The table below lists the elastic constant C12, longitudinal speed of sound and minimum optical phonon frequency of 11 crystals that contain iron. I calculate all values with EAM in LAMMPS.

| crystal | structure | C12 (GPa) | longitudinal speed of sound (km/s) | min. optical phonon at Γ (cm⁻¹) |
|---|---|---|---|---|
| Fe2Co3Cu3 | P-4m2 | 113.13 | 4.763 | 133.8 |
| FeNi7 | Fm-3m | 144.05 | 5.579 | 127.2 |
| Fe2Co3Pt | P-3m1 | 175.81 | 5.373 | 122.3 |
| Fe2Co3Pd3 | P4mm | 141.13 | 5.045 | 116.4 |
| FePd3 | P4/mmm | 124.28 | 4.823 | 100.1 |
| Fe6AgPt | P4/mmm | 103.42 | 3.973 | 97.4 |
| Fe2Ni9Pt | P4/mmm | 150.44 | 5.111 | 91.7 |
| FeCo3 | P-3m1 | 156.49 | 5.214 | 84.5 |
| FeNiPdPt | R3m | 147.95 | 4.365 | 65.4 |
| Zr2FePd3 | R-3m | 169.62 | 5.518 | 48.8 |
| Fe3Ni3Pt | R3m | 115.97 | 4.423 | 39.7 |

- As a rule, though not a strict one, a crystal with a higher longitudinal speed of sound also has a higher elastic constant C12.
- Compare FeNi7 with FeCo3. The longitudinal speed of sound is 5.579 km/s for FeNi7 and 5.214 km/s for FeCo3. The elastic constant C12 is 144.05 GPa and 156.49 GPa. So FeNi7 has the higher longitudinal speed of sound and yet the lower elastic constant C12.
- The mean longitudinal speed of sound is 4.649 km/s among the crystals that contain platinum (there are 5) and 5.157 km/s among the others.
- The longitudinal speed of sound ranges from 3.973 km/s for Fe6AgPt up to 5.579 km/s for FeNi7.